### Table of volume per atom and density for crystals of space group P6/mmm

I calculated the volume per atom and density of 9 crystals of space group P6/mmm with PBE in VASP 6.6.1, and the table below lists the results. Unlike the other columns, the mean atomic mass is not computed but read off the formula.

| crystal | volume per atom (Å³) | density (g/cm³) | mean atomic mass (u) |
|---|---|---|---|
| CaSb4 | 33.7 | 5.2 | 105.4 |
| Ta5Si | 17.7 | 14.6 | 155.5 |
| CdPb2 | 31.0 | 9.4 | 175.6 |
| NbAg3 | 24.6 | 7.0 | 104.1 |
| Ag2Sb | 21.5 | 8.7 | 112.5 |
| Cd2Ir | 18.1 | 12.7 | 139.0 |
| NdMo | 31.3 | 6.4 | 120.1 |
| Zr2TaGe2 | 21.5 | 7.9 | 101.7 |
| CsSb2 | 45.9 | 4.5 | 125.5 |

Of all rows, CsSb2 shows the largest volume per atom, at 45.9 Å³. The smallest volume per atom belongs to Ta5Si, at 17.7 Å³. Crystals with a higher density mostly have a smaller volume per atom, though not in every case. One exception is CdPb2: its density is higher than that of Zr2TaGe2 (9.4 g/cm³ against 7.9 g/cm³), yet its volume per atom is larger (31.0 Å³ against 21.5 Å³). Why is CdPb2 denser than Zr2TaGe2 despite the larger volume per atom? Its mean atomic mass is higher: 175.6 u compared with 101.7 u. That accounts for it. The 3 crystals that contain antimony have a mean volume per atom of 33.7 Å³, the others one of 24.0 Å³.